# Calculated minimum direct gap and mean nearest-neighbour distance of films with (100) faces

All values below come from PBE calculations in CP2K and give the minimum direct gap and mean nearest-neighbour distance of 8 films with (100) faces.

| crystal | crystal structure | film | minimum direct gap (eV) | mean nearest-neighbour distance (Å) |
|---|---|---|---|---|
| LaTaO4(100) | I-4m2 | 4.0 Å | 4.409 | 1.972 |
| ZrHfO4(100) | Cmmm | 13.7 Å | 3.647 | 2.015 |
| HfO2(100) | P4_2/nmc | 8.9 Å | 3.409 | 2.043 |
| CaTa2O6(100) | P4_2/mnm | 7.4 Å | 3.262 | 1.937 |
| GeO2(100) | P4_12_12 | 9.9 Å | 2.914 | 1.772 |
| TiO2(100) | rutile | 13.9 Å | 2.173 | 1.874 |
| Zr3S2O4(100) | – | 8 Å, S at the surface | 1.899 | 2.125 |
| NbNO(100) | I4_1md | 3.9 Å | 1.867 | 1.938 |

At the top in mean nearest-neighbour distance stands Zr3S2O4(100) with 2.125 Å, at the bottom GeO2(100) with 1.772 Å. The table shows no consistent connection between minimum direct gap and mean nearest-neighbour distance.